I calculated the work function and density of states near the Fermi level of 11 films with (010) faces with PBE, using CP2K 2026.2, and the table lists the results. Before these calculations I relaxed the crystal structures with a different method, PBEsol.

| crystal | crystal structure | film | work function (eV) | DOS within 0.2 eV of the Fermi level (states/eV per atom) |
|---|---|---|---|---|
| VNi2(010) | Immm | 8.8 Å | 4.47 | 1.26 |
| WMo(010) | Imma | 4.4 Å | 4.63 | 1.05 |
| VMo3(010) | Cmmm | 8.8 Å | 4.23 | 0.85 |
| NbW(010) | Cmme | 9.1 Å | 4.78 | 0.84 |
| Zr2HfAl3Ni3(010) | Amm2 | 17.7 Å | 3.66 | 0.58 |
| CoNiSi2(010) | – | 12 Å, Co at the surface | 4.10 | 0.50 |
| Ta4WC5(010) | Immm | 8.8 Å | 3.68 | 0.48 |
| TaWC2(010) | C2/m | 7.8 Å | 4.44 | 0.44 |
| Pd2SiGe(010) | Pmc2_1 | 12.3 Å | 4.29 | 0.43 |
| VNiTe4(010) | P2_1/m | 5.4 Å | 4.06 | 0.40 |
| NiSi(010) | Pmmn | 9.8 Å | 5.01 | 0.36 |

No crystal here exceeds the density of states near the Fermi level of VNi2(010), which is 1.26 states/eV per atom, and none falls below that of NiSi(010), which is 0.36 states/eV per atom. I find no clear connection between work function and density of states near the Fermi level among these crystals.